### Calculated minimum direct gaps for crystals of space group Imm2

The table holds calculated minimum direct gaps. It covers 13 crystals of space group Imm2. The calculations used HSE06@PBE in GPAW 26.7.0. Before these calculations, the structures were relaxed with r2SCAN. Mean atomic mass comes from the chemical formula alone, not from the calculations.

```
crystal	minimum direct gap (eV)	mean atomic mass (u)
MgCdHgTe3	1.3	120.02
Ga5P4N	1.1	48.65
Cd2SiH2O5	4.1	33.49
Na3PN2O6	4.2	18.66
Hg2SiH2O5	2.7	51.13
BaSi6N8	5.0	27.86
YNbO4	6.0	40.97
Ca3ZnO4	3.7	31.20
SiGe2	1.6	57.78
Si2GeSnO8	4.6	31.29
Zn2SiH2O5	5.5	24.09
Na3LiZn2S4	2.6	33.49
SiGe5	1.2	65.21
```

The minimum direct gap ranges from 1.1 eV for Ga5P4N to 6.0 eV for YNbO4. As a rule, the minimum direct gap is smaller where the mean atomic mass is higher. The rule is not strict. Not every pair fits. For YNbO4 the mean atomic mass is 40.97 u and the minimum direct gap is 6.0 eV. For Na3PN2O6 they are 18.66 u and 4.2 eV. The minimum direct gap of YNbO4 is larger, although its mean atomic mass is higher. MgCdHgTe3 and Ga5P4N form a further exception. With 120.02 u, MgCdHgTe3 has a higher mean atomic mass than Ga5P4N with 48.65 u. But the minimum direct gap of MgCdHgTe3 is larger: 1.3 eV for MgCdHgTe3, 1.1 eV for Ga5P4N. For the 7 crystals that contain oxygen, the minimum direct gap averages 4.4 eV. The remaining crystals average 2.1 eV. One element moves down its group in the series Zn2SiH2O5 5.5 eV, Cd2SiH2O5 4.1 eV, Hg2SiH2O5 2.7 eV. The minimum direct gap decreases at every step.